The table below lists the formation energy and volume per atom of 6 crystals that contain titanium, which I calculated with SevenNet-l3i5 in SevenNet. The mean atomic mass was derived from the formula rather than from the runs.

| crystal | structure | formation energy (eV/atom) | volume per atom (Å³) | mean atomic mass (u) |
|---|---|---|---|---|
| LiLaHfTiO6 | F-43m | -3.058 | 12.75 | 46.8 |
| TiSiO4 | P2 | -2.894 | 16.95 | 23.3 |
| Mg2TiSnO6 | P4mm | -2.237 | 13.59 | 31.1 |
| ZrTiO4 | Cmmm | -3.119 | 12.01 | 33.8 |
| Sr2CaTi3O9 | P4/mmm | -3.124 | 12.09 | 33.5 |
| Zr2HfTiN4 | I-4m2 | -1.713 | 11.53 | 58.1 |

In terms of volume per atom, TiSiO4 was at the top with 16.95 Å³ and Zr2HfTiN4 at the bottom with 11.53 Å³. Crystals with a higher mean atomic mass mostly had a smaller volume per atom. This did not hold for LiLaHfTiO6 compared with ZrTiO4. With a higher mean atomic mass of 46.8 u against 33.8 u, LiLaHfTiO6 still had a larger volume per atom, 12.75 Å³ against 12.01 Å³.